We ran revPBE calculations in FLEUR on 8 crystals with the spinel structure and collected their band gaps in the table below. The atomic positions and cell shapes used here were obtained earlier with PBEsol. The mean atomic mass is not a calculated result. It follows directly from the formula.

| crystal | mean atomic mass (u) | band gap (eV) |
|---|---|---|
| Lu2CdSe4 | 111.2 | 0.663 |
| ZnIn2O4 | 51.3 | 1.445 |
| ZnGa2O4 | 38.4 | 2.668 |
| Ge2SiN4 | 32.8 | 1.829 |
| Zn2SiO4 | 31.8 | 2.678 |
| Sc2ZnO4 | 31.3 | 3.167 |
| ZnAl2O4 | 26.2 | 4.149 |
| Mg2SiO4 | 20.1 | 5.128 |

Crystals with a higher mean atomic mass tend to have a smaller band gap, though this is a tendency and not a strict rule. Take ZnGa2O4 (mean atomic mass 38.4 u, band gap 2.668 eV) and Ge2SiN4 (mean atomic mass 32.8 u, band gap 1.829 eV). The first has the higher mean atomic mass, but its band gap is larger, which goes against the trend. For ZnAl2O4 4.149 eV, ZnGa2O4 2.668 eV, ZnIn2O4 1.445 eV, where one element steps down its group, the band gap drops steadily from one member to the next. Of all the entries, Mg2SiO4 has the largest band gap, at 5.128 eV, and Lu2CdSe4 has the smallest, at 0.663 eV.